The values below are lattice parameter b, volume per atom and lattice parameter c of 10 crystals of space group Aem2 that contain selenium, computed with PBEsol as implemented in VASP 6.6.1.

| crystal | b (Å) | volume per atom (Å³) | c (Å) |
|---|---|---|---|
| MgZnSnSe4 | 8.108 | 26.397 | 11.17 |
| CdCu2SnSe4 | 8.215 | 24.250 | 11.48 |
| ZnIn2Se4 | 8.043 | 26.489 | 11.48 |
| In2CdSe4 | 8.255 | 28.209 | 11.56 |
| MgSnSeC | 7.530 | 20.774 | 11.59 |
| ZnCd2HgSe2S2 | 8.213 | 25.085 | 11.75 |
| MgAg2GeSe4 | 8.373 | 25.499 | 11.85 |
| MgCdSe2 | 8.503 | 27.150 | 12.04 |
| Ag2HgGeTe3Se | 8.861 | 29.848 | 12.29 |
| Hg4Te2SeS | 8.850 | 30.702 | 12.51 |

The lattice parameter c generally follows the lattice parameter b: a larger lattice parameter b mostly comes with a larger lattice parameter c. The tendency does not hold for CdCu2SnSe4 and MgSnSeC. With 8.215 Å against 7.530 Å, CdCu2SnSe4 leads in lattice parameter b, while its lattice parameter c of 11.48 Å is smaller than the 11.59 Å of MgSnSeC.